**Exercise: density of states near the Fermi level and net spin moment per atom for films that contain oxygen**

This exercise uses 6 films that contain oxygen. Their density of states near the Fermi level and net spin moment per atom come from calculations with revPBE in SIESTA 5.4.2. The atomic positions and cells had already been relaxed with PBEsol.

```
crystal       crystal structure    film  DOS within 0.2 eV of the Fermi level (states/eV per atom)  net moment per atom (μB)
TiNbO4(100)               I-4m2   5.9 Å                                                      0.329                     0.031
VO2(001)               P4_2/mnm   4.2 Å                                                      0.330                     0.111
Nb2VWO8(010)               Cmm2   6.8 Å                                                      0.426                     0.232
NbFeO4(100)                Cmmm  13.0 Å                                                      0.367                     0.751
SrFe2O3(100)               Cmmm   5.8 Å                                                      0.584                     1.111
FeCoO2(110)              P4/mmm   8.5 Å                                                      0.499                     1.750
```

There is a trend. A higher density of states near the Fermi level tends to go with a larger net spin moment per atom. Compare Nb2VWO8(010) and NbFeO4(100). The density of states near the Fermi level is higher for Nb2VWO8(010), 0.426 states/eV per atom against 0.367 states/eV per atom. Still, the net spin moment per atom of Nb2VWO8(010) is smaller, 0.232 μB against 0.751 μB. On average, the net spin moment per atom is 1.204 μB for the crystals that contain iron, of which there are 3. It is 0.125 μB for the rest.